### Calculated density of states near the Fermi level, maximum atomic spin moment and degree of spin polarisation near the Fermi level of crystals of space group I-4m2

The following table summarises density of states near the Fermi level, maximum atomic spin moment and degree of spin polarisation near the Fermi level for 8 crystals of space group I-4m2. The values were computed in VASP 6.6.1 at the LDA level. Prior to these calculations, the structures had been relaxed with PBEsol. The mean atomic mass is not a result of the calculations but follows from the formula.

```
crystal    DOS within 0.2 eV of the Fermi level (states/eV per atom)  max. spin moment of an atom (μB)  degree of spin polarisation (%)  mean atomic mass (u)
MnFeNi2                                                          1.6                              0.67                              1.1                  57.0
CrWCN                                                            0.7                              1.66                             15.2                  65.5
TiNbO4                                                           0.7                              0.14                             15.2                  34.1
LaMnRuSi2                                                        0.7                              2.27                             27.5                  70.2
AlCoCuIr                                                         1.1                              1.09                             35.0                  85.4
KMnCoAs2                                                         0.5                              1.85                             47.8                  60.6
AlCoNiCu                                                         1.2                              0.49                             51.9                  52.0
TiVO4                                                            0.5                              0.79                             83.3                  27.1
```

Crystals with a higher mean atomic mass tend to have a larger maximum atomic spin moment as well, though not without exceptions. An exception is seen for AlCoCuIr and KMnCoAs2: AlCoCuIr has the higher mean atomic mass of the two (85.4 u against 60.6 u), yet its maximum atomic spin moment is smaller (1.09 μB against 1.85 μB).

A further exception is found for AlCoNiCu and TiVO4: AlCoNiCu has the higher mean atomic mass (52.0 u against 27.1 u), yet its maximum atomic spin moment is smaller (0.49 μB against 0.79 μB). Values of the maximum atomic spin moment range from 0.14 μB for TiNbO4 to 2.27 μB for LaMnRuSi2.